Calculated elastic constant C11, elastic constant C33 and Poisson's ratio of 7 crystals that contain hafnium (MACE-MPA-0, MACE).

| crystal | structure | C11 (GPa) | C33 (GPa) | Poisson's ratio |
|---|---|---|---|---|
| Zr3Hf2C5 | R-3m | 531.2 | 529.3 | 0.22 |
| HfWCN | R3m | 434.6 | 388.4 | 0.32 |
| ZrHf3N4 | P4/mmm | 432.9 | 505.8 | 0.30 |
| ZrHfGe2O8 | I-4m2 | 329.8 | 415.0 | 0.33 |
| BaHf2SnO6 | P4/mmm | 305.7 | 314.6 | 0.30 |
| HfVO4 | P-42_1m | 261.5 | 375.1 | 0.31 |
| Hf3Cr2Al3 | P6_3/mcm | 205.0 | 218.7 | 0.30 |

The highest Poisson's ratio belongs to ZrHfGe2O8, at 0.33. The lowest Poisson's ratio belongs to Zr3Hf2C5, at 0.22. Here the elastic constant C33 says little about the Poisson's ratio. The calculations leave open whether every crystal here can be made. Some exist only on paper.